Formation energy and volume per atom, computed for crystals that contain lead

VASP 6.6.1 calculations with LDA supplied the formation energy and volume per atom of the 13 crystals that contain lead tabulated below. Only the formula is needed for the mean atomic mass, which is therefore not a result of the calculations.

\begin{tabular}{lrrr}
\hline
crystal & formation energy (eV/atom) & volume per atom (Å³) & mean atomic mass (u) \\
\hline
Pb4Te3Se (R-3m) & -0.40 & 31.286 & 161.32 \\
Pb2SeS (C2/c) & -0.57 & 26.347 & 131.36 \\
SnPb5Se3S3 (Cm) & -0.57 & 26.012 & 123.98 \\
SnPbTeS (Pmm2) & -0.36 & 29.146 & 121.39 \\
ZnPbSeS (P4/mmm) & -0.38 & 21.917 & 95.90 \\
Si2SnPb (P3m1) & 0.31 & 27.544 & 95.52 \\
SiSnPbC (Cm) & 0.56 & 21.449 & 91.50 \\
HfTiPb2O6 (P4/mmm) & -2.77 & 12.705 & 73.68 \\
InPb2PO6 (P4/mmm) & -1.61 & 12.059 & 65.62 \\
TiNbPb2O6 (Pmm2) & -2.51 & 12.533 & 65.12 \\
BaZr2PbO6 (Amm2) & -3.26 & 14.288 & 62.30 \\
CaSn2PbO6 (P4/mmm) & -2.13 & 12.974 & 58.07 \\
GePbO4 (Pmn2\_1) & -1.55 & 11.406 & 57.30 \\
\hline
\end{tabular}

Pb4Te3Se shows the largest volume per atom in the table (31.286 Å³), while GePbO4 shows the smallest (11.406 Å³). The mean atomic mass and the volume per atom mostly rise together in this table. Compared with CaSn2PbO6, InPb2PO6 has a higher mean atomic mass, 65.62 u against 58.07 u. Even so, its volume per atom of 12.059 Å³ is smaller than that of CaSn2PbO6, 12.974 Å³. Split by whether they contain oxygen, the crystals give mean volumes per atom of 12.661 Å³ for the 6 that do and 26.243 Å³ for the others.